## Calculated Poisson's ratio, band gap, mean nearest-neighbour distance and longitudinal speed of sound of crystals that contain germanium

The following table presents calculated values of the Poisson's ratio, band gap, mean nearest-neighbour distance and longitudinal speed of sound for 10 crystals that contain germanium. The calculations were performed in the unnamed code with PBE.

| crystal | structure | Poisson's ratio | band gap (eV) | mean nearest-neighbour distance (Å) | longitudinal speed of sound (km/s) |
|---|---|---|---|---|---|
| Zn2Ge2As3P | C2 | 0.24 | 0.2 | 2.42 | 4.889 |
| Hf2SiGeO8 | I-4 | 0.31 | 4.4 | 1.80 | 6.612 |
| MgGeAs2 | Pna2_1 | 0.29 | 0.6 | 2.50 | 4.601 |
| SiGe3O8 | P2/m | 0.24 | 1.9 | 1.85 | 8.502 |
| HfGe2SnO8 | Cm | 0.33 | 2.1 | 1.94 | 6.211 |
| MgGeSn2O6 | R3 | 0.33 | 1.9 | 2.09 | 5.621 |
| Si3Ge3N8 | R-3m | 0.19 | 1.7 | 1.85 | 9.961 |
| Si3Ge4Sn | P-43m | 0.21 | 0.2 | 2.47 | 5.418 |
| K4GeCS6 | P-62m | 0.33 | 1.6 | 2.37 | 3.645 |
| GeSnPbC | Pmm2 | 0.34 | 0.0 | 2.39 | 3.328 |

Of the crystals in the table, Si3Ge3N8 has the highest longitudinal speed of sound (9.961 km/s) and GeSnPbC the lowest (3.328 km/s). Crystals with a larger mean nearest-neighbour distance tend to have a lower longitudinal speed of sound, although the relation is not strict.

The tendency does not hold for Si3Ge4Sn and K4GeCS6. The mean nearest-neighbour distance is 2.47 Å for Si3Ge4Sn and 2.37 Å for K4GeCS6, but the longitudinal speed of sound of Si3Ge4Sn, 5.418 km/s, is higher than the 3.645 km/s of K4GeCS6. A further exception is found for MgGeAs2 and GeSnPbC. Although MgGeAs2 has the larger mean nearest-neighbour distance (2.50 Å against 2.39 Å), its longitudinal speed of sound of 4.601 km/s is higher than that of GeSnPbC, which is 3.328 km/s. Among the 4 crystals that contain silicon, the longitudinal speed of sound averages 7.623 km/s, whereas the remaining crystals average 4.716 km/s.